Minimum optical phonon frequency, Poisson's ratio and transverse speed of sound of crystals that contain nitrogen

We calculated the minimum optical phonon frequency, Poisson's ratio and transverse speed of sound of 11 crystals that contain nitrogen. The method was r2SCAN, and the runs were done in the unnamed plane-wave code.

| crystal | min. optical phonon at Γ (cm⁻¹) | Poisson's ratio | transverse speed of sound (km/s) |
|---|---|---|---|
| Lu3InN4 (I4/mmm) | 119 | 0.2093 | 3.5 |
| YGa2N3 (P-3m1) | -136 | 0.3126 | 3.6 |
| TiWN (Pmn2_1) | 128 | 0.2776 | 3.6 |
| Lu2Si3N4O3 (P-42_1m) | 60 | 0.2552 | 4.0 |
| Zr3HfN4 (P4/mmm) | 123 | 0.2501 | 4.3 |
| Sc2AlN3 (R3) | 172 | 0.3151 | 4.3 |
| HfNbV2N4 (P-6m2) | 89 | 0.2505 | 4.5 |
| ZnSiN2 (R3m) | 173 | 0.2745 | 4.6 |
| HfTi2N3 (I4/mmm) | 163 | 0.2330 | 4.6 |
| Ti3NbN4 (P4/mmm) | 153 | 0.2481 | 5.5 |
| Ti2NbCN2 (I4/mmm) | 209 | 0.2208 | 5.7 |

- In the table, Ti2NbCN2 has the highest minimum optical phonon frequency. That value is 209 cm⁻¹. At the other end sits YGa2N3, with -136 cm⁻¹.
- The minimum optical phonon frequency and the transverse speed of sound tend to move together. A higher minimum optical phonon frequency usually comes with a higher transverse speed of sound. There can be exceptions.
- Not every pair follows this. For TiWN, the minimum optical phonon frequency is 128 cm⁻¹, above the 89 cm⁻¹ of HfNbV2N4. But the transverse speed of sound of TiWN is 3.6 km/s, which is lower than the 4.5 km/s of HfNbV2N4.
- Lu3InN4 and Lu2Si3N4O3 are another case. Compare the minimum optical phonon frequency first: 119 cm⁻¹ for Lu3InN4 and 60 cm⁻¹ for Lu2Si3N4O3. So Lu3InN4 has the higher minimum optical phonon frequency. Now the transverse speed of sound: 3.5 km/s for Lu3InN4 and 4.0 km/s for Lu2Si3N4O3. So the transverse speed of sound of Lu3InN4 is lower, which goes against the tendency.

Here is how to read a minus sign in this table. It marks an imaginary phonon frequency. An imaginary frequency means the structure is not stable in this form.